The table lists the lattice parameter c and density of states near the Fermi level of 7 crystals of the CdI2 type that contain silicon, calculated with PBE in VASP 6.6.1.

| crystal | c (Å) | DOS within 0.2 eV of the Fermi level (states/eV per atom) |
|---|---|---|
| Ta2Si | 5.525 | 0.41 |
| Nb2Si | 5.377 | 0.53 |
| BaSi2 | 5.341 | 0.33 |
| NiSi2 | 5.329 | 0.30 |
| SrSi2 | 5.165 | 0.21 |
| CaSi2 | 4.937 | 0.18 |
| MgSi2 | 4.899 | 0.20 |

- A larger lattice parameter c mostly goes with a higher density of states near the Fermi level.
- The tendency does not hold for Ta2Si and Nb2Si: the lattice parameter c of Ta2Si is larger (5.525 Å against 5.377 Å), but its density of states near the Fermi level, 0.41 states/eV per atom, is lower than that of Nb2Si, 0.53 states/eV per atom.
- The lattice parameter c of Ta2Si, 5.525 Å, is the largest in the table, and that of MgSi2, 4.899 Å, is the smallest.